### Computed band gap and formation energy for a set of crystals of space group R32

Each row of the table corresponds to one of 11 crystals of space group R32 and gives its band gap and formation energy. The values were calculated with PBE using GPAW 26.7.0.

```json
[
  {"crystal": "Zn5Sn", "band gap (eV)": 0.000, "formation energy (eV/atom)": 0.092},
  {"crystal": "Ru11Mo", "band gap (eV)": 0.000, "formation energy (eV/atom)": -0.014},
  {"crystal": "In7Te10", "band gap (eV)": 0.862, "formation energy (eV/atom)": -0.326},
  {"crystal": "Ga7Te10", "band gap (eV)": 0.883, "formation energy (eV/atom)": -0.339},
  {"crystal": "Al7Te10", "band gap (eV)": 1.384, "formation energy (eV/atom)": -0.437},
  {"crystal": "AlInSe3", "band gap (eV)": 0.000, "formation energy (eV/atom)": -0.608},
  {"crystal": "Ba2Au3Sb3O8", "band gap (eV)": 0.000, "formation energy (eV/atom)": -0.978},
  {"crystal": "CrBiO3", "band gap (eV)": 0.355, "formation energy (eV/atom)": -1.385},
  {"crystal": "SrZrFe2O6", "band gap (eV)": 0.975, "formation energy (eV/atom)": -2.093},
  {"crystal": "Sc2NbPbO6", "band gap (eV)": 0.000, "formation energy (eV/atom)": -2.469},
  {"crystal": "CeAl2PbO6", "band gap (eV)": 0.322, "formation energy (eV/atom)": -2.582}
]
```

The band gap decreases throughout the series Al7Te10 1.384 eV, Ga7Te10 0.883 eV, In7Te10 0.862 eV, in which only one element changes, going down its group. In this table, the band gap and the formation energy show no clear relation to each other. For the 3 crystals that contain tellurium, the mean band gap comes to 1.043 eV, against 0.206 eV for the other entries.